## Crystals that contain aluminium compared by mean nearest-neighbour distance and density

The table collects calculated mean nearest-neighbour distance and density for 9 crystals that contain aluminium. The method was PBEsol, and the program VASP.

| crystal | structure | mean nearest-neighbour distance (Å) | density (g/cm³) |
|---|---|---|---|
| Al4TeS3 | Pm-3m | 2.672 | 3.608 |
| AlGa2SbP4 | Amm2 | 2.383 | 4.082 |
| Ti4Al2CO | P-3m1 | 2.262 | 4.309 |
| Al3Ga3As2N4 | P3m1 | 1.998 | 4.839 |
| AlIn4Sb2As3 | R3m | 2.647 | 5.337 |
| Ti3Al2Co2 | C2/m | 2.503 | 5.448 |
| AlSb3AsN3 | P3m1 | 2.215 | 5.980 |
| Hf4Al6CuAu | C2/m | 2.699 | 9.466 |
| Al2PtIr | P-3m1 | 2.583 | 13.203 |

There is no obvious connection here between density and mean nearest-neighbour distance. The largest mean nearest-neighbour distance in the table belongs to Hf4Al6CuAu, at 2.699 Å, and the smallest to Al3Ga3As2N4, at 1.998 Å.